Below are the gap between filled and empty levels, change in volume per atom, distance to the site's neighbours and maximum atomic spin moment of 6 point defects in crystals that contain oxygen. All values come from calculations with optB88-vdW in SIESTA 5.4.2.

| crystal | crystal structure | defect | gap between filled and empty levels (eV) | change in volume (%) | mean distance to neighbours (Å) | max. spin moment of an atom (μB) |
|---|---|---|---|---|---|---|
| Mg7ZnO8 | P2/m | 14.3% Li | 0.00 | -0.908 | 2.17 | 0.215 |
| BaSrTi2O6 | Amm2 | 4.17% P | 0.00 | 4.800 | 2.35 | 0.533 |
| TlSbO2 | P4mm | 12.5% Zn, −2.25% biaxial strain in the (001) plane | 0.16 | -1.953 | 2.07 | 0.314 |
| HfO2 | P2_1/c | 12.5% N | 0.20 | 1.779 | 2.26 | 0.583 |
| CaCu2O2 | I4_1/amd | 12.5% Co | 0.31 | 3.441 | 1.81 | 1.726 |
| Zr3SiO8 | Cmmm | Nb-doped, cell of 24 atoms | 0.40 | -0.849 | 2.09 | 0.755 |

The maximum atomic spin moment ranges from 0.215 μB for Mg7ZnO8 with 14.3% Li to 1.726 μB for CaCu2O2 with 12.5% Co. Crystals with a larger gap between filled and empty levels mostly have a larger maximum atomic spin moment as well. The tendency does not hold for TlSbO2 with 12.5% Zn and BaSrTi2O6 with 4.17% P. Of the two, TlSbO2 with 12.5% Zn has the larger gap between filled and empty levels (0.16 eV against 0.00 eV), while its maximum atomic spin moment is smaller: 0.314 μB against 0.533 μB.